r2SCAN calculations in VASP gave the Poisson's ratio, band gap and Young's modulus listed here for 8 crystals that contain calcium.

| crystal | structure | Poisson's ratio | band gap (eV) | Young's modulus (GPa) |
|---|---|---|---|---|
| CaAl2 | cubic Laves | 0.192 | 0.000 | 111.48 |
| CaAs2O6 | P-31m | 0.266 | 4.403 | 189.60 |
| Sr2CaAsBr3 | P4/mmm | 0.234 | 1.796 | 54.23 |
| Ca4SeS3 | Pm-3m | 0.214 | 2.744 | 100.00 |
| CaMgSe2 | P4/mmm | 0.223 | 1.920 | 96.01 |
| Ca3PbO | Pm-3m | 0.166 | 0.198 | 115.92 |
| Ca3SnO | Pm-3m | 0.169 | 0.153 | 120.31 |
| CaPb3F8 | Pm-3m | 0.341 | 4.837 | 76.58 |

In most pairs of crystals, the one with the larger band gap also had the higher Poisson's ratio. Against this tendency, Ca4SeS3 had a larger band gap than Sr2CaAsBr3 (2.744 eV and 1.796 eV) but a lower Poisson's ratio (0.214 and 0.234).

A further case was recorded for Ca3PbO and CaAl2. Of the two, Ca3PbO had the larger band gap, at 0.198 eV against 0.000 eV. Its Poisson's ratio, however, was lower: 0.166 for Ca3PbO against 0.192 for CaAl2. In band gap, the table spanned 0.000 eV (CaAl2) to 4.837 eV (CaPb3F8).